This table holds calculated band gaps for 10 crystals that contain gallium. The calculations used HSE06@PBE and were run in GPAW 26.7.0. For the structures, I used the result of a relaxation with PBEsol done before these runs. Unlike the other columns, the mean atomic mass follows from the formula alone and needs no calculation.

```
crystal            mean atomic mass (u)  band gap (eV)
SrZrGa2O6 (R32)                    41.4            5.1
AlGa2InO6 (P-3m1)                  37.7            3.8
Ga2CdO4 (I-4)                      45.1            3.4
InGaZnO4 (Imma)                    44.8            3.3
GaN (zinc blende)                  41.9            3.0
LiGaS2 (Pmn2_1)                    35.2            2.6
AlGaIn4P6 (Cm)                     61.8            1.8
Al2Ga3Sb4As (Cm)                   82.5            1.3
Ga5InAsP5 (Cm)                     57.8            1.2
BaSrGa4Te8 (C2)                   108.9            0.7
```

The mean atomic mass and the band gap tend to move in opposite directions in this set. An exception to this is Ga2CdO4. Its mean atomic mass (45.1 u) is higher than that of LiGaS2 (35.2 u), yet its band gap (3.4 eV) is larger than the 2.6 eV of LiGaS2. SrZrGa2O6 and GaN have nearly the same mean atomic mass (41.4 u and 41.9 u) but clearly different values of the band gap (5.1 eV and 3.0 eV). I split the table into the 4 crystals that contain oxygen and the others. The mean band gap is 3.9 eV in the first group and 1.8 eV in the second.